## Crystals of space group Pm: net spin moment per atom, degree of spin polarisation near the Fermi level, volume per atom and density of states near the Fermi level

The net spin moment per atom, degree of spin polarisation near the Fermi level, volume per atom and density of states near the Fermi level of 8 crystals of space group Pm in this table come from PBEsol calculations in VASP.

```json
[
  {"crystal": "Fe3Co5", "net moment per atom (μB)": 1.98, "degree of spin polarisation (%)": 51, "volume per atom (Å³)": 10.8, "DOS within 0.2 eV of the Fermi level (states/eV per atom)": 0.764},
  {"crystal": "Co5Pd3", "net moment per atom (μB)": 1.20, "degree of spin polarisation (%)": 63, "volume per atom (Å³)": 12.1, "DOS within 0.2 eV of the Fermi level (states/eV per atom)": 0.876},
  {"crystal": "Fe2Co2BC", "net moment per atom (μB)": 0.72, "degree of spin polarisation (%)": 55, "volume per atom (Å³)": 9.2, "DOS within 0.2 eV of the Fermi level (states/eV per atom)": 0.854},
  {"crystal": "MnFe2CoB4", "net moment per atom (μB)": 0.52, "degree of spin polarisation (%)": 64, "volume per atom (Å³)": 7.8, "DOS within 0.2 eV of the Fermi level (states/eV per atom)": 0.577},
  {"crystal": "CeBrCl2", "net moment per atom (μB)": 0.25, "degree of spin polarisation (%)": 100, "volume per atom (Å³)": 26.4, "DOS within 0.2 eV of the Fermi level (states/eV per atom)": 1.784},
  {"crystal": "CoIr5Si2Ge", "net moment per atom (μB)": 0.17, "degree of spin polarisation (%)": 1, "volume per atom (Å³)": 13.6, "DOS within 0.2 eV of the Fermi level (states/eV per atom)": 0.785},
  {"crystal": "Fe2CoPtB4", "net moment per atom (μB)": 0.12, "degree of spin polarisation (%)": 50, "volume per atom (Å³)": 8.4, "DOS within 0.2 eV of the Fermi level (states/eV per atom)": 0.519},
  {"crystal": "Co4Si3Ge", "net moment per atom (μB)": 0.07, "degree of spin polarisation (%)": 13, "volume per atom (Å³)": 11.6, "DOS within 0.2 eV of the Fermi level (states/eV per atom)": 0.603}
]
```

The volume per atom and the density of states near the Fermi level tend to rise together: a larger volume per atom mostly comes with a higher density of states near the Fermi level. The trend fails for Co4Si3Ge against Fe2Co2BC. Volume per atom: 11.6 Å³ and 9.2 Å³. Density of states near the Fermi level: 0.603 states/eV per atom and 0.854 states/eV per atom. So Co4Si3Ge has the larger volume per atom, yet its density of states near the Fermi level is lower. CeBrCl2 has the highest density of states near the Fermi level in the table, 1.784 states/eV per atom, and Fe2CoPtB4 the lowest, 0.519 states/eV per atom.